Using VASP 6.6.1 with rev-vdW-DF2, we calculated the mean nearest-neighbour distance, band gap and density of 9 crystals of space group C2/m that contain oxygen. The table summarizes the values.

```
crystal	mean nearest-neighbour distance (Å)	band gap (eV)	density (g/cm³)
PdP6H12O4	1.48	0.00	2.02
PbHClO	1.76	2.85	6.14
Si3GeO8	1.79	3.60	4.71
Mn2P2CO2	1.82	0.00	4.08
SiGe3O8	1.83	2.10	5.67
Mn2As2CO2	1.87	0.00	4.44
Lu2O3	2.18	3.73	10.13
MgGeO2	2.04	2.22	4.39
Cu2OF2	1.89	0.00	5.13
```

Of the crystals in the table, 3 contain germanium. Their mean band gap is 2.64 eV, while the remaining crystals average 1.10 eV. The band gap and the density mostly move in the same direction. A crystal with a larger band gap usually also has a higher density. One exception: MgGeO2 has a larger band gap than Cu2OF2 (2.22 eV against 0.00 eV), while the density of MgGeO2 is lower (4.39 g/cm³ against 5.13 g/cm³).